For 10 films that contain silicon we have calculated the band gap, ionisation energy and electron affinity with HSE06@PBE, using GPAW, and the results are collected in the following table. The geometry of each crystal comes from an earlier relaxation with PBEsol, which is a different method from the one used here.

| crystal | crystal structure | film | band gap (eV) | ionisation energy (eV) | electron affinity (eV) |
|---|---|---|---|---|---|
| Cs2SiF6(110) | Fm-3m | 12.5 Å | 8.588 | 9.7 | 1.073 |
| In2Si2O7(110) | C2/m | 5.2 Å | 3.948 | 8.7 | 4.711 |
| Hf3Si2O10(001) | – | 8 Å, Si at the surface | 5.306 | 8.6 | 3.263 |
| Si2N2O(110) | – | 9 Å, N at the surface | 5.158 | 7.7 | 2.535 |
| SiGeN2O(010) | Cc | 5.6 Å | 3.425 | 7.2 | 3.822 |
| Si6As2N4O3(010) | – | 8 Å, As at the surface | 1.676 | 5.3 | 3.670 |
| NaSi2N3(110) | Cmc2_1 | 4.8 Å | 3.915 | 5.1 | 1.177 |
| Si3Sn(11-20) | R3m | 8.1 Å, H-capped | 1.757 | 5.0 | 3.237 |
| Si3Ge(100) | Pmn2_1 | 11.6 Å, H-capped | 1.567 | 4.9 | 3.349 |
| BaTlSiH(11-20) | P3m1 | 11.3 Å | 0.803 | 4.0 | 3.155 |

The highest ionisation energy in the table belongs to Cs2SiF6(110) (9.7 eV), the lowest to BaTlSiH(11-20) (4.0 eV). On the whole, the ionisation energy is higher where the band gap is larger. This is a tendency, not a strict law. The tendency does not hold for Hf3Si2O10(001) and In2Si2O7(110). Here the crystal with the larger band gap, Hf3Si2O10(001) (5.306 eV against 3.948 eV), has the lower ionisation energy: 8.6 eV against 8.7 eV. For In2Si2O7(110) the band gap is 3.948 eV, for NaSi2N3(110) it is 3.915 eV, hardly different. The ionisation energy of the two, 8.7 eV and 5.1 eV, differs clearly.